Crystals of space group P-4m2: formation energy and density

Here are 12 crystals of space group P-4m2, and for each one we've got the formation energy and density, computed with PBEsol using SIESTA 5.4.2.

```
crystal        formation energy (eV/atom)  density (g/cm³)
Cu7Ag2Pd3                          -0.025             10.4
Zn2Co2Ru2SiGe                      -0.263              9.4
La2InAgSb4                         -0.660              7.6
In2Cu2SnSb                          0.066              7.6
LiMg2In2Ni3                        -0.193              6.5
TiNbAl4Ru2                         -0.447              6.4
CsTiCuN2                           -0.839              5.2
RbTiCuN2                           -0.832              4.6
ZrSnS4                             -0.920              4.4
MgZnO2                             -2.202              4.2
KTiCuN2                            -0.852              3.8
Al2AsP                             -0.506              3.0
```

Cu7Ag2Pd3 has the highest density here, 10.4 g/cm³. At the other end is Al2AsP, with 3.0 g/cm³. There's a general trend here: the higher the formation energy, the higher the density, more or less.

Al2AsP and CsTiCuN2 don't follow the trend. The formation energy of Al2AsP is -0.506 eV/atom, that of CsTiCuN2 -0.839 eV/atom, yet Al2AsP has the lower density: 3.0 g/cm³ against 5.2 g/cm³. Density increases step by step as one element moves down its group: KTiCuN2 3.8 g/cm³, RbTiCuN2 4.6 g/cm³, CsTiCuN2 5.2 g/cm³. Averaged over the 3 crystals that contain nitrogen, density comes to 4.5 g/cm³. For all the others it's 6.6 g/cm³.